Listed here are 8 crystals that contain selenium with their band gap, formation energy and density, as calculated with revPBE in SIESTA.

```
crystal      structure  band gap (eV)  formation energy (eV/atom)  density (g/cm³)
Mg2Cd2TeSe3         Cm            1.1                      -0.878              4.2
GaInCdSe4          I-4            1.2                      -0.642              4.9
In2CdSe4           I-4            1.0                      -0.624              4.9
Cd4TeSeS2           Cm            0.6                      -0.592              5.0
GaInSe3            R3c            0.0                      -0.453              5.4
Zn2SeS           P-6m2            0.4                      -0.540              5.4
Cd5Te4Se          C2/m            0.0                      -0.306              6.8
CdPbSe2           R-3m            0.6                      -0.560              7.2
```

I see a general tendency for the formation energy to be higher in crystals whose density is higher. The formation energy of CdPbSe2 is lower than that of GaInSe3 (-0.560 eV/atom against -0.453 eV/atom), even though CdPbSe2 has the higher density (7.2 g/cm³ against 5.4 g/cm³). Not all of these crystals need be possible to make, and calculations of this kind cannot settle the question. Some exist only on paper.